# Density of states near the Fermi level and work function of films with (111) faces

The density of states near the Fermi level and work function shown here for 9 films with (111) faces were obtained by calculation, with PW91 as the method and PySCF as the program. Before these calculations, the structures had been relaxed with a different method, PBEsol.

| crystal | crystal structure | film | DOS within 0.2 eV of the Fermi level (states/eV per atom) | work function (eV) |
|---|---|---|---|---|
| Pd(111) | fcc | 11.2 Å | 2.093 | 5.3 |
| Rh(111) | fcc | 4.4 Å | 1.836 | 5.3 |
| Au(111) | – | 12 Å, Au at the surface | 0.293 | 5.2 |
| Ag3Pt(111) | Cu3Au type | 9.3 Å | 0.275 | 4.8 |
| Ag2Au3(111) | – | 12 Å, Ag at the surface | 0.281 | 4.6 |
| Zr(111) | – | 10 Å, Zr at the surface | 1.520 | 4.5 |
| ZrHf(111) | – | 10 Å, Hf at the surface | 1.537 | 4.4 |
| ZrTi(111) | – | 10 Å, Ti at the surface | 1.538 | 3.9 |
| LaTl3(111) | Cu3Au type | 8.3 Å | 0.945 | 3.5 |

If we set the density of states near the Fermi level against the work function, no clear pattern emerges for these crystals.